Below, 12 crystals of three elements are listed together with their mean nearest-neighbour distances, which were obtained from HSE06 calculations in the unnamed plane-wave code. It should be kept in mind that the mean atomic mass is given by the formula alone.

\begin{tabular}{lrrr}
\hline
crystal & structure & mean atomic mass (u) & mean nearest-neighbour distance (Å) \\
\hline
K5Li3O4 & P-43m & 23.4 & 2.55 \\
Sc6TeO12 & R-3 & 31.0 & 1.99 \\
Sr2CuO3 & Immm & 47.8 & 2.13 \\
HfSnO4 & I4\_1md & 60.2 & 2.07 \\
AlCuSe2 & I-42d & 62.1 & 2.41 \\
Al4RuOs & Pmc2\_1 & 66.5 & 2.56 \\
CaHgO2 & R-3m & 68.2 & 2.06 \\
LiAlTe2 & I-42d & 72.3 & 2.66 \\
Al2RhIr & Heusler & 87.3 & 2.58 \\
TaW2N3 & R32 & 98.4 & 2.19 \\
Ga7InSb8 & F-43m & 98.6 & 2.67 \\
InAuPd & half-Heusler & 139.4 & 2.73 \\
\hline
\end{tabular}

The smallest mean nearest-neighbour distance was calculated for Sc6TeO12 and the largest for InAuPd, with values of 1.99 Å and 2.73 Å respectively. A tendency is seen for the mean nearest-neighbour distance to rise with the mean atomic mass: a higher mean atomic mass mostly goes with a larger mean nearest-neighbour distance. One exception is given by CaHgO2, whose mean atomic mass (68.2 u) is higher than that of K5Li3O4 (23.4 u) while its mean nearest-neighbour distance (2.06 Å) is smaller than that of K5Li3O4 (2.55 Å). TaW2N3 and Al4RuOs also depart from the tendency. Although a higher mean atomic mass is obtained for TaW2N3 (98.4 u, compared with 66.5 u for Al4RuOs), its mean nearest-neighbour distance of 2.19 Å is smaller than the 2.56 Å found for Al4RuOs. For TaW2N3 and Ga7InSb8, the mean atomic masses of 98.4 u and 98.6 u are close, whereas the mean nearest-neighbour distances, 2.19 Å and 2.67 Å, are not.